## Computed estimated Vickers hardness and elastic constant C44 of crystals of space group I-4m2 that contain phosphorus

We calculated estimated Vickers hardness and elastic constant C44 for 7 crystals of space group I-4m2 that contain phosphorus. The method was SevenNet-0. The program was SevenNet. The results are listed below.

| crystal | estimated Vickers hardness (GPa) | C44 (GPa) |
|---|---|---|
| In5Sb3P2 | 1.9 | 14.84 |
| In5Sb2P3 | 2.2 | 15.04 |
| In5As2P3 | 3.7 | 26.81 |
| AlGa2P3 | 4.3 | 34.51 |
| Ga2InP3 | 4.3 | 31.42 |
| Al3As2P | 5.3 | 43.76 |
| AlGa2PN2 | 6.6 | 54.63 |

Where the estimated Vickers hardness is higher, the elastic constant C44 is usually higher too. The estimated Vickers hardness ranges from 1.9 GPa for In5Sb3P2 to 6.6 GPa for AlGa2PN2. For the 4 crystals that contain indium, the estimated Vickers hardness averages 3.0 GPa. For all others it averages 5.4 GPa.